# Crystals of space group R3m that contain sulfur: calculated bulk modulus and minimum optical phonon frequency

For 7 crystals of space group R3m that contain sulfur, bulk modulus and minimum optical phonon frequency were computed using PBE in VASP 6.6.1, and the results are collected below.

\begin{tabular}{lrr}
\hline
crystal & bulk modulus (GPa) & min. optical phonon at Γ (cm⁻¹) \\
\hline
GeSnS2 & 36 & 60 \\
NaBiSeS & 37 & 73 \\
Zn4CdTe2S3 & 52 & 27 \\
MgHgS2 & 53 & 46 \\
ZnCdSeS & 55 & 48 \\
Zn4CdSeS4 & 62 & 30 \\
Ga2CS & 75 & 101 \\
\hline
\end{tabular}

At 75 GPa, the bulk modulus of Ga2CS is the highest in the set, while GeSnS2 sits at the bottom with 36 GPa. For these entries, bulk modulus and minimum optical phonon frequency appear unrelated.